For 14 films with (001) faces, the band gap, ionisation energy, surface energy and mean nearest-neighbour distance below were calculated with r2SCAN using the unnamed code.

```
crystal        crystal structure    film  band gap (eV)  ionisation energy (eV)  surface energy (J/m²)  mean nearest-neighbour distance (Å)
CdO(001)               rock salt  14.1 Å            0.2                     5.0                  0.769                               2.3470
InSb(001)                   Pa-3  11.9 Å            0.4                     4.6                  0.360                               2.7965
HfTe2(001)                 Fd-3m   5.6 Å            0.8                     5.3                  0.381                               2.7679
Ag2SeO4(001)                Fddd  15.7 Å            1.1                     6.5                  0.374                               1.8584
TiO2(001)               I4_1/amd  14.6 Å            1.8                     6.5                  1.288                               1.9314
Ca2PN3(001)                 Cmce   5.6 Å            2.6                     4.2                  1.288                               1.8574
KNa2SbS4(001)              I-42m   3.9 Å            2.9                     6.5                  0.215                               2.5887
WPbO4(001)                I4_1/a  14.9 Å            3.6                     7.4                  0.360                               1.9140
BaMoO4(001)               I4_1/a   9.5 Å            4.4                     7.2                  0.437                               1.9287
HfGeO4(001)               I4_1/a  10.6 Å            4.5                     7.9                  1.186                               1.8269
SiO2(001)               P4_12_12  15.8 Å            4.5                     8.3                  2.208                               1.5952
Li2TiF6(001)            P4_2/mnm  13.6 Å            5.1                     8.8                  0.311                               1.8880
RbF(001)               rock salt  11.5 Å            5.7                     6.0                  0.191                               2.7746
LiBr(001)              rock salt  13.8 Å            5.7                     6.9                  0.156                               2.6747
```

Where the band gap is larger, the ionisation energy is mostly higher as well. Against this, RbF(001) has a larger band gap than WPbO4(001) (5.7 eV against 3.6 eV) but a lower ionisation energy (6.0 eV against 7.4 eV). The highest ionisation energy belongs to Li2TiF6(001) (8.8 eV), the lowest ionisation energy to Ca2PN3(001) (4.2 eV).